# Overview of crystals of space group I-42m that contain tellurium with calculated lattice parameter a and effective hole mass

This table gives calculated values, not measured ones: the lattice parameter a and effective hole mass of 12 crystals of space group I-42m that contain tellurium, obtained with r2SCAN in the unnamed code.

```
crystal,a (Å),hole mass (mₑ)
Mg2GaAgTe4,6.43,0.394
Zn2AlAuTe4,6.19,0.250
Al4GeSb2Te,6.08,0.219
K2AlInTe4,8.70,0.651
Zn2AlCuTe4,6.08,0.316
Zn2AlAgTe4,6.23,0.294
NaMg2AlTe4,6.75,0.516
Ga4GeSb2Te,6.05,0.074
Al2CuAgTe4,6.09,0.289
Ca2AlAgTe4,6.64,2.184
LiGa2CuTe4,6.05,0.260
Mg2ZnHgTe4,6.41,0.287
```

With only one element exchanged down its group, the lattice parameter a changes direction along the way: Zn2AlCuTe4 6.08 Å, Zn2AlAgTe4 6.23 Å, Zn2AlAuTe4 6.19 Å. Where the effective hole mass is larger, the lattice parameter a is mostly larger too. Zn2AlCuTe4 departs from this tendency: its effective hole mass is larger than that of Mg2ZnHgTe4 (0.316 mₑ against 0.287 mₑ), yet its lattice parameter a is smaller (6.08 Å against 6.41 Å).